Computed Drude plasma energy, linear thermal expansion coefficient at 300 K and shear modulus of selected crystals of space group I4/mcm

Calculated values of Drude plasma energy, linear thermal expansion coefficient at 300 K and shear modulus are given below for 7 crystals of space group I4/mcm. All were obtained with PBEsol in VASP.

| crystal | Drude plasma energy (eV) | linear thermal expansion at 300 K (×10⁻⁶/K) | shear modulus (GPa) |
|---|---|---|---|
| Al2Cu | 8.8 | 14.80 | 43 |
| Ni2B | 5.0 | 9.60 | 113 |
| Hf2Ge | 3.8 | 7.59 | 101 |
| Ta2Co | 3.7 | 6.90 | 84 |
| Hf2Si | 3.6 | 6.89 | 106 |
| Ta2Be | 4.4 | 6.46 | 115 |
| Ta2Si | 3.4 | 5.62 | 116 |

For Al2Cu, a Drude plasma energy of 8.8 eV is obtained, the highest in the table. The lowest, 3.4 eV, is obtained for Ta2Si. The linear thermal expansion coefficient at 300 K and the Drude plasma energy tend to rise together, with a larger linear thermal expansion coefficient at 300 K usually accompanied by a higher Drude plasma energy. An exception is seen for Ta2Co and Ta2Be: Ta2Co has the larger linear thermal expansion coefficient at 300 K of the two (6.90 ×10⁻⁶/K against 6.46 ×10⁻⁶/K), yet its Drude plasma energy is lower (3.7 eV against 4.4 eV).